## Table of crystals of three elements with transverse speed of sound and elastic constant C12

The table below lists the transverse speed of sound and elastic constant C12 of 11 crystals of three elements, all calculated with SevenNet-0 in SevenNet 0.13.0.

```json
[
  {"crystal": "TaNbW2 (P4/mmm)", "transverse speed of sound (km/s)": 1.689, "C12 (GPa)": 219.7},
  {"crystal": "ZrHf2N2 (R3m)", "transverse speed of sound (km/s)": 2.194, "C12 (GPa)": 151.7},
  {"crystal": "ZnAl2O4 (spinel)", "transverse speed of sound (km/s)": 4.486, "C12 (GPa)": 148.7},
  {"crystal": "Nb2GeC (R-3m)", "transverse speed of sound (km/s)": 2.648, "C12 (GPa)": 146.4},
  {"crystal": "NbMoSi4 (P4/mmm)", "transverse speed of sound (km/s)": 3.149, "C12 (GPa)": 145.2},
  {"crystal": "CrFeO3 (R3c)", "transverse speed of sound (km/s)": 3.622, "C12 (GPa)": 115.2},
  {"crystal": "Sc2TeO2 (I4/mmm)", "transverse speed of sound (km/s)": 2.469, "C12 (GPa)": 81.6},
  {"crystal": "ScInO3 (cubic perovskite)", "transverse speed of sound (km/s)": 2.163, "C12 (GPa)": 64.7},
  {"crystal": "AlCuTe2 (P3m1)", "transverse speed of sound (km/s)": 1.747, "C12 (GPa)": 42.8},
  {"crystal": "Sr4Te3Se (Pm-3m)", "transverse speed of sound (km/s)": 2.014, "C12 (GPa)": 16.0},
  {"crystal": "ZrTaCl6 (Fm-3m)", "transverse speed of sound (km/s)": 2.435, "C12 (GPa)": 2.8}
]
```

Of all the entries, ZrTaCl6 has the lowest elastic constant C12 (2.8 GPa), while TaNbW2 has the highest (219.7 GPa). Sorting by transverse speed of sound doesn't put the elastic constant C12 values in any recognisable order for this table. Splitting the table helps here: 3 crystals contain niobium, with a mean elastic constant C12 of 170.4 GPa, while the others average 77.9 GPa.